Electron affinity and minimum direct gap of films that contain gallium

This page collects electron affinity and minimum direct gap for 14 films that contain gallium. All values come from HSE03 calculations in VASP. A relaxation with r2SCAN provides the crystal structures for these calculations.

\begin{tabular}{lrrrr}
\hline
crystal & crystal structure & film & electron affinity (eV) & minimum direct gap (eV) \\
\hline
Ga2InAs3(010) & Imm2 & 6.2 Å & 4.76 & 1.33 \\
Al2Ga3As5(100) & I-4m2 & 6.0 Å & 4.75 & 1.16 \\
GaIn2SbAs2(100) & Imm2 & 6.5 Å & 4.37 & 1.21 \\
GaIn2Sb3(010) & Imm2 & 6.8 Å & 4.30 & 0.82 \\
GaAs(001) & Pa-3 & 10.6 Å & 3.98 & 1.06 \\
Ga3Sb2As(100) & I-4m2 & 8.5 Å & 3.88 & 0.97 \\
AlGa2B3N6(010) & Cm & 4.3 Å & 3.87 & 1.66 \\
AlGaPN(11-20) & P3m1 & 7.0 Å & 3.71 & 1.88 \\
Ga3AsN2(010) & Cmc2\_1 & 8.9 Å & 3.68 & 2.02 \\
Ga5Sb2As2P(11-20) & R3m & 4.1 Å & 3.61 & 2.04 \\
GaCuTe2(110) & I-42d & 4.2 Å & 3.55 & 2.07 \\
Al3GaInP5(11-20) & R3m & 3.9 Å & 3.52 & 2.79 \\
AlGaIn3P5(11-20) & R3m & 4.0 Å & 3.46 & 2.65 \\
ScGaN2(11-20) & P3m1 & 10.1 Å & 2.12 & 2.70 \\
\hline
\end{tabular}

Al3GaInP5(11-20) shows the largest minimum direct gap in the table, at 2.79 eV, while GaIn2Sb3(010) has the smallest, at 0.82 eV. Crystals with a larger minimum direct gap mostly have a smaller electron affinity. The tendency does not hold for Ga2InAs3(010) and Ga3Sb2As(100). With 1.33 eV against 0.97 eV, Ga2InAs3(010) has the larger minimum direct gap, yet its electron affinity (4.76 eV) is larger than that of Ga3Sb2As(100) (3.88 eV). Averaging the minimum direct gap gives 2.34 eV over the 4 crystals that contain phosphorus and 1.50 eV over the others.